The following table collects volume per atom, Poisson's ratio and maximum zone-centre phonon frequency without LO shift for 15 crystals of three elements. These are calculated values, obtained with rigid-ion Morse using LAMMPS. The mean atomic mass in the table is not a result of the calculations. It follows directly from the formula.

<table>
<tr><th>crystal</th><th>structure</th><th>volume per atom (Å³)</th><th>mean atomic mass (u)</th><th>Poisson's ratio</th><th>max. phonon at Γ, no LO shift (cm⁻¹)</th></tr>
<tr><td>Li4SiO4</td><td>Cmcm</td><td>9.23</td><td>13</td><td>0.3358</td><td>911.48</td></tr>
<tr><td>MgZnO2</td><td>R-3m</td><td>9.29</td><td>30</td><td>0.2512</td><td>706.27</td></tr>
<tr><td>Mg3ZnO4</td><td>R-3m</td><td>9.41</td><td>25</td><td>0.2509</td><td>716.87</td></tr>
<tr><td>Mg3ZnO4</td><td>Cmmm</td><td>9.41</td><td>25</td><td>0.2508</td><td>703.70</td></tr>
<tr><td>CrFeO3</td><td>R3c</td><td>9.67</td><td>31</td><td>0.2895</td><td>852.00</td></tr>
<tr><td>SiSn3O8</td><td>P2</td><td>10.94</td><td>43</td><td>0.3000</td><td>874.81</td></tr>
<tr><td>MgTiO3</td><td>C2/m</td><td>11.41</td><td>24</td><td>0.3757</td><td>814.81</td></tr>
<tr><td>ZrZnO3</td><td>R3c</td><td>11.54</td><td>41</td><td>0.2682</td><td>865.99</td></tr>
<tr><td>Mg2Zn3O5</td><td>Imm2</td><td>11.84</td><td>32</td><td>0.3847</td><td>669.52</td></tr>
<tr><td>MgCo2O3</td><td>Imm2</td><td>12.05</td><td>32</td><td>0.3767</td><td>537.23</td></tr>
<tr><td>Ca4ZnO5</td><td>I4/m</td><td>12.78</td><td>31</td><td>0.2638</td><td>563.37</td></tr>
<tr><td>SrSnO3</td><td>cubic perovskite</td><td>13.46</td><td>51</td><td>0.2504</td><td>722.00</td></tr>
<tr><td>SrCa4O5</td><td>C2/m</td><td>14.24</td><td>33</td><td>0.2677</td><td>531.37</td></tr>
<tr><td>BaCa3O4</td><td>C2/m</td><td>15.18</td><td>40</td><td>0.2720</td><td>526.58</td></tr>
<tr><td>Sr6GeO8</td><td>Fm-3m</td><td>16.98</td><td>48</td><td>0.2540</td><td>634.92</td></tr>
</table>

If we compare the maximum zone-centre phonon frequency without LO shift with the volume per atom, we see a general tendency for a higher maximum zone-centre phonon frequency without LO shift to come with a smaller volume per atom. We should not read too much into this tendency. For ZrZnO3 the maximum zone-centre phonon frequency without LO shift is 865.99 cm⁻¹ and for MgZnO2 it is 706.27 cm⁻¹, so ZrZnO3 has the higher maximum zone-centre phonon frequency without LO shift. Its volume per atom, however, is larger, at 11.54 Å³ against 9.29 Å³. Of all the crystals listed, Li4SiO4 has the highest maximum zone-centre phonon frequency without LO shift, at 911.48 cm⁻¹. The lowest maximum zone-centre phonon frequency without LO shift belongs to BaCa3O4, at 526.58 cm⁻¹.